Listed below are 21 crystals of four elements together with their density and maximum zone-centre phonon frequency without LO shift. These quantities were computed at the SevenNet-l3i5 level, and SevenNet was used for all calculations.

| crystal | density (g/cm³) | max. phonon at Γ, no LO shift (cm⁻¹) |
|---|---|---|
| AlGa2BN4 (Pm) | 4.9 | 866.03 |
| HfSi2PbO8 (Pmmm) | 7.2 | 855.03 |
| NaSc2NbO6 (P4mm) | 3.7 | 805.98 |
| TiSnPb2O6 (I4mm) | 8.3 | 743.05 |
| La2MgSiO6 (R-3) | 6.2 | 736.63 |
| Sr3ScNbO7 (I4mm) | 4.8 | 725.78 |
| AlGa3In2N6 (P3m1) | 5.9 | 723.37 |
| HfAl2PbO6 (I-42m) | 8.5 | 711.62 |
| Li6BiAsO8 (P2) | 4.8 | 673.18 |
| Sc2SnPbO6 (Pmm2) | 5.3 | 612.35 |
| LiNiClO6 (P312) | 3.5 | 607.65 |
| CaHfRu2O6 (R32) | 7.5 | 605.21 |
| Mn2GaNiN (P4/mmm) | 7.5 | 500.42 |
| BaCdSeO (Pm) | 5.8 | 424.96 |
| Al5CuWMo (P4/mmm) | 6.7 | 343.28 |
| ZnCoTeO (R3m) | 6.9 | 333.13 |
| NaIn3P2Te2 (P-4m2) | 4.4 | 317.93 |
| Zn7Te2Se2S3 (Imm2) | 4.8 | 291.95 |
| MnCoNiSi (F-43m) | 7.4 | 287.75 |
| CdPb5Se2S4 (C2/m) | 7.3 | 219.25 |
| ZnCdHgSe3 (Imm2) | 6.1 | 186.97 |

The density ranges from 3.5 g/cm³ for LiNiClO6 to 8.5 g/cm³ for HfAl2PbO6. No consistent trend linking the density to the maximum zone-centre phonon frequency without LO shift can be identified from the values listed.